Calculated values of formation energy and effective electron mass are given below for 15 crystals that contain oxygen. All were obtained with r2SCAN using the unnamed code.

| crystal | formation energy (eV/atom) | electron mass (mₑ) |
|---|---|---|
| TiGeO4 (P6_3mc) | -2.46 | 4.24 |
| KLiTaNbO6 (R3) | -2.80 | 1.50 |
| Zr3GeO8 (Pmmm) | -2.97 | 1.00 |
| TaSn2BiO6 (Amm2) | -1.79 | 1.00 |
| RbK2Nb3O9 (P3m1) | -2.75 | 0.88 |
| TiGeP2O (Cc) | -0.81 | 0.85 |
| NbInO4 (Cmmm) | -2.46 | 0.72 |
| LiTa2CuO6 (R32) | -2.58 | 0.64 |
| KLaZr2O6 (P4/mmm) | -3.48 | 0.61 |
| AlGaCu2O4 (P2/c) | -1.89 | 0.58 |
| BaSrO4 (P4/mmm) | -2.06 | 0.58 |
| BaSrHf2O6 (Cmmm) | -3.63 | 0.50 |
| Sr2MgTeO6 (Fm-3m) | -2.55 | 0.40 |
| SnPb5O8 (P4_22_12) | -1.35 | 0.39 |
| MgBiSbO6 (P4_2nm) | -1.67 | 0.25 |

The largest effective electron mass in the table is found for TiGeO4 (4.24 mₑ), the smallest for MgBiSbO6 (0.25 mₑ). For these crystals, the effective electron mass cannot be judged from the formation energy, as no clear trend is seen. When the 3 crystals that contain germanium are taken separately, their mean effective electron mass is 2.03 mₑ, against 0.67 mₑ for all others.